Crystals that contain caesium: density and band gap

The table lists density and band gap for 10 crystals that contain caesium, calculated with PBEsol in VASP. PBEsol usually underestimates band gaps relative to measurement.

| crystal | structure | density (g/cm³) | band gap (eV) |
|---|---|---|---|
| Cs2InAuI6 | P4/mmm | 5.58 | 0.000 |
| Cs3SnPb2I9 | P-3m1 | 4.80 | 0.796 |
| CsLi2CuO2 | I4/mmm | 4.75 | 2.185 |
| Cs3GaCl6 | Fm-3m | 3.34 | 3.747 |
| Cs4CuIrC4 | P-3m1 | 4.99 | 0.872 |
| Cs4SnTeS3 | Cc | 4.05 | 1.658 |
| CsMoO3 | cubic perovskite | 7.03 | 0.000 |
| Cs4NiPdSb4 | C2/m | 5.32 | 0.496 |
| Cs2RbKS6 | Cm | 3.20 | 1.377 |
| Cs4IClF2 | P4/mnc | 4.24 | 3.775 |

Band gap and density tend to move in opposite directions in this table. Cs4IClF2 and Cs2RbKS6 deviate from this tendency. Cs4IClF2 has the larger band gap of the two (3.775 eV against 1.377 eV), yet its density is higher than that of Cs2RbKS6 (4.24 g/cm³ against 3.20 g/cm³). Density ranges from 3.20 g/cm³ for Cs2RbKS6 to 7.03 g/cm³ for CsMoO3.